**Films with (110) faces: surface energy and net spin moment per atom**

Here are 10 films with (110) faces. The columns show surface energy and net spin moment per atom. These are calculated values. The method is PBEsol, and the program is Quantum ESPRESSO 7.5.

| crystal | crystal structure | film | surface energy (J/m²) | net moment per atom (μB) |
|---|---|---|---|---|
| FeCoNi2(110) | P4mm | 3.5 Å | 2.71 | 1.5 |
| MnFeNiPd(110) | P4mm | 3.8 Å | 2.10 | 2.0 |
| Fe5Co2(110) | C2/m | 7.7 Å | 2.96 | 2.4 |
| AlCo2Pt(110) | Pmmm | 8.5 Å | 1.79 | 0.8 |
| MnNiSb(110) | half-Heusler | 6.2 Å | 1.44 | 1.3 |
| Co2NiGe(110) | Heusler | 5.9 Å | 2.00 | 0.7 |
| FeW3(110) | Fm-3m | 4.4 Å | 3.11 | 0.4 |
| VNiSi(110) | half-Heusler | 7.7 Å | 2.18 | 0.0 |
| CoPt(110) | P4/mmm | 5.6 Å | 2.65 | 1.3 |
| FeCo(110) | CsCl type | 7.9 Å | 2.66 | 2.2 |

The net spin moment per atom and the surface energy show no clear relation in this table. Split the table into two groups. The 5 crystals that contain iron have a mean surface energy of 2.71 J/m². The rest average 2.01 J/m². FeW3(110) has the highest surface energy in the table, at 3.11 J/m². MnNiSb(110) has the lowest, at 1.44 J/m².